## Ionisation energy and minimum direct gap for a set of films that contain indium

The ionisation energy and minimum direct gap of 15 films that contain indium were calculated with GPAW at the r2SCAN level and are collected in the table.

\begin{tabular}{lrrrr}
\hline
crystal & crystal structure & film & ionisation energy (eV) & minimum direct gap (eV) \\
\hline
GaInSb2(11-20) & R3m & 6.8 Å & 4.84 & 0.69 \\
AlInSbP(11-20) & R3m & 6.4 Å & 5.32 & 0.76 \\
InSb(10-10) & wurtzite & 11.9 Å & 4.76 & 0.84 \\
In3SbAsP(100) & Imm2 & 8.7 Å & 4.90 & 0.90 \\
In3SbAs2(100) & I-4m2 & 8.8 Å & 4.90 & 0.92 \\
Al2InP3(100) & Imm2 & 5.9 Å & 5.70 & 1.04 \\
InCuTe2(110) & I-42d & 6.7 Å & 4.99 & 1.11 \\
InCuSe2(110) & I-42d & 6.1 Å & 5.33 & 1.22 \\
AlIn2As3(010) & Imm2 & 6.3 Å & 5.20 & 1.24 \\
CuInS2(110) & I-42d & 3.9 Å & 5.57 & 1.74 \\
AlInO3(10-10) & P6\_3/mmc & 11.4 Å & 5.73 & 1.98 \\
AgInTe2(110) & I-42d & 4.5 Å & 5.67 & 1.98 \\
In2AsP(11-20) & P3m1 & 4.2 Å & 5.67 & 2.17 \\
InAgSe2(11-20) & R-3m & 3.9 Å & 6.19 & 2.74 \\
KInS2(11-20) & R-3m & 7.9 Å & 5.46 & 3.02 \\
\hline
\end{tabular}

Crystals with a higher ionisation energy tend to have a larger minimum direct gap as well. Not every pair fits. Al2InP3(100) has an ionisation energy of 5.70 eV and KInS2(11-20) one of 5.46 eV, yet the minimum direct gap of Al2InP3(100) (1.04 eV) is smaller than that of KInS2(11-20) (3.02 eV). The mean ionisation energy is 4.94 eV for the 5 crystals that contain antimony and 5.55 eV for the others.